This table contains 7 point defects in crystals that contain gallium together with their defect formation energy and maximum shift of a host atom, each calculated with r2SCAN+D4 as implemented in the unnamed plane-wave code.

| crystal | crystal structure | defect | defect formation energy (eV) | max. shift of a host atom (Å) |
|---|---|---|---|---|
| GaInN2 | R3m | In interstitial, cell of 29 atoms | 6.423 | 2.10 |
| NaLiGa8 | C2/m | Li interstitial, cell of 31 atoms | -0.139 | 1.27 |
| GaIn3TeSe3 | P3m1 | Se interstitial, cell of 33 atoms | 1.592 | 1.11 |
| Ga7As3P4 | R3 | P interstitial, cell of 43 atoms | 3.772 | 0.99 |
| Ga2InAu2 | P6_3/mmc | Au vacancy, cell of 29 atoms | 1.459 | 0.32 |
| Al2GaAs2P | P3m1 | As-on-Al antisite (next to 3 As and 1 P), cell of 24 atoms | 2.823 | 0.15 |
| AlGaO3 | R3c | Ga-on-Al antisite, cell of 40 atoms | 3.164 | 0.06 |

Among the listed crystals, the defect formation energy is highest for the In interstitial in GaInN2 (6.423 eV) and lowest for the Li interstitial in NaLiGa8 (-0.139 eV). Sorting the crystals by maximum shift of a host atom does not produce any clear ordering in defect formation energy. The defects are treated as neutral. Defect energies are given with respect to exchange of atoms with the pure elements.